### Density, mean nearest-neighbour distance and elastic constant C33 of crystals of two elements, calculated

Calculated values of density, mean nearest-neighbour distance and elastic constant C33 follow for 7 crystals of two elements. Method: vdW-DF-cx. Program: SIESTA.

```
crystal,density (g/cm³),mean nearest-neighbour distance (Å),C33 (GPa)
Sb2Te3 (R-3m),6.35,3.068,64.0
Sb2Se3 (R-3m),5.86,2.872,37.1
ZrSe2 (CdI2 type),5.61,2.688,50.9
Sb2S3 (R-3m),4.69,2.744,42.4
InP (wurtzite),4.62,2.570,123.8
TiO2 (rutile),4.23,1.951,489.4
MgS (P6_3mc),2.00,2.476,81.0
```

In most cases, a larger mean nearest-neighbour distance goes with a lower elastic constant C33. Sb2Te3 and Sb2S3 do not fit. With 3.068 Å against 2.744 Å, Sb2Te3 has the larger mean nearest-neighbour distance. Its elastic constant C33, 64.0 GPa, is nonetheless higher than that of Sb2S3, 42.4 GPa. The elastic constant C33 of TiO2 is the highest in the set (489.4 GPa). The elastic constant C33 of Sb2Se3 is the lowest (37.1 GPa).